Recorded below are the substitution energy and distance to the site's neighbours of 10 point defects in crystals that contain oxygen. Every value was calculated with r2SCAN using the unnamed plane-wave code.

| crystal | crystal structure | defect | substitution energy (eV) | mean distance to neighbours (Å) |
|---|---|---|---|---|
| SrTiO3 | I4/mcm | Ag-doped, cell of 40 atoms | 11.8 | 2.04 |
| Si3SnO8 | P2/m | Sb-doped, cell of 48 atoms | 6.6 | 2.06 |
| La2CuO4 | I4/mmm | Se-doped, cell of 35 atoms | 5.7 | 2.74 |
| PbTiO3 | P4mm | H-doped, cell of 30 atoms | 4.8 | 1.94 |
| Mg3Zn5O8 | Cm | Ag-doped, cell of 32 atoms | 4.2 | 2.21 |
| CaV2O6 | C2/m | Se-doped, cell of 54 atoms | 3.2 | 2.19 |
| Ti3O | P-31c | F-doped, cell of 48 atoms | 2.1 | 2.19 |
| Ba3SnO | Pm-3m | Si-doped, cell of 35 atoms | 1.3 | 3.82 |
| CsO2 | I4/mmm | N-doped, −2% biaxial strain in the (001) plane, cell of 24 atoms | 1.1 | 1.17 |
| InCuO2 | R-3m | Zn-doped, cell of 28 atoms | 1.1 | 2.14 |

Whether the substitution energy is high or low tells little about the distance to the site's neighbours of these crystals. For the 3 crystals that contain titanium, the mean substitution energy comes to 6.2 eV. The remaining crystals average 3.3 eV.

Defect energies are for neutral defects, with atoms exchanged with the pure elements.